**Density, band gap and mean nearest-neighbour distance of crystals of three elements**

We ran r2SCAN+rVV10 calculations in VASP for 9 crystals of three elements. The table shows the resulting density, band gap and mean nearest-neighbour distance. The column for mean atomic mass comes from the formula alone.

| crystal | density (g/cm³) | mean atomic mass (u) | band gap (eV) | mean nearest-neighbour distance (Å) |
|---|---|---|---|---|
| TaSnSe4 (P-6m2) | 7.1 | 103 | 0.00 | 2.669 |
| MnBiO3 (R3) | 8.5 | 62 | 0.58 | 2.011 |
| GaAlAs2 (P4/mmm) | 5.6 | 62 | 0.00 | 2.630 |
| BaSrMg4 (P6_3mc) | 2.8 | 54 | 0.00 | 3.378 |
| AlB2N3 (Amm2) | 2.5 | 15 | 3.77 | 1.513 |
| SiGe2C (P-6m2) | 3.7 | 46 | 0.00 | 2.110 |
| BiFeO3 (P4mm) | 8.0 | 63 | 1.63 | 1.984 |
| InAlN2 (P4/mmm) | 6.6 | 42 | 1.89 | 2.202 |
| ZnPbS2 (P3m1) | 5.4 | 84 | 0.95 | 2.449 |

A larger mean nearest-neighbour distance mostly goes with a smaller band gap here. Compare InAlN2 (mean nearest-neighbour distance 2.202 Å, band gap 1.89 eV) with MnBiO3 (mean nearest-neighbour distance 2.011 Å, band gap 0.58 eV). Here the crystal with the larger mean nearest-neighbour distance has the larger band gap. Likewise, ZnPbS2 and SiGe2C do not follow the tendency. The mean nearest-neighbour distance is larger for ZnPbS2 (2.449 Å) than for SiGe2C (2.110 Å). The band gap of ZnPbS2 is nonetheless larger (0.95 eV vs. 0.00 eV).